## Films that contain aluminium and their calculated surface energy and band gap

This table holds calculated values of the surface energy and band gap for 14 films that contain aluminium, obtained with r2SCAN+D4 in the unnamed code.

\begin{tabular}{lrrrr}
\hline
crystal & crystal structure & film & surface energy (J/m²) & band gap (eV) \\
\hline
Al2Ga2SiO8(001) & C2/m & 22.4 Å & 1.94 & 2.4 \\
Al3Cu2(11-20) & P-3m1 & 6.1 Å & 1.30 & 0.0 \\
AlN(11-20) & wurtzite & 4.7 Å & 2.80 & 2.6 \\
AlP(10-10) & wurtzite & 13.4 Å & 1.03 & 2.1 \\
Sr3Al2O6(101) & I4/mmm & 11.0 Å & 1.15 & 2.8 \\
AlGaAsP(010) & Cm & 5.9 Å & 1.04 & 0.7 \\
LaAlO3(11-20) & R-3c & 10.7 Å & 1.70 & 4.3 \\
InAlN2(11-20) & R-3m & 7.7 Å & 2.37 & 0.0 \\
GaAlAs2(11-20) & P3m1 & 8.0 Å & 0.82 & 1.8 \\
AlGaIn2P4(010) & Cm & 10.0 Å & 0.93 & 1.4 \\
GaAlP2(11-20) & P3m1 & 11.7 Å & 1.01 & 1.9 \\
Ga3AlN4(010) & C2/m & 4.5 Å & 2.98 & 0.0 \\
Al2BN3(100) & Cmc2\_1 & 8.9 Å & 3.12 & 3.2 \\
Li3Al2GaO6(010) & C2/m & 12.8 Å & 2.39 & 4.2 \\
\hline
\end{tabular}

Comparing the band gap with the surface energy, we see no consistent pattern in this table. Splitting the table, we find a mean surface energy of 2.82 J/m² for the 4 crystals that contain nitrogen and of 1.33 J/m² for the rest. The surface energy is highest for Al2BN3(100), at 3.12 J/m², and lowest for GaAlAs2(11-20), at 0.82 J/m².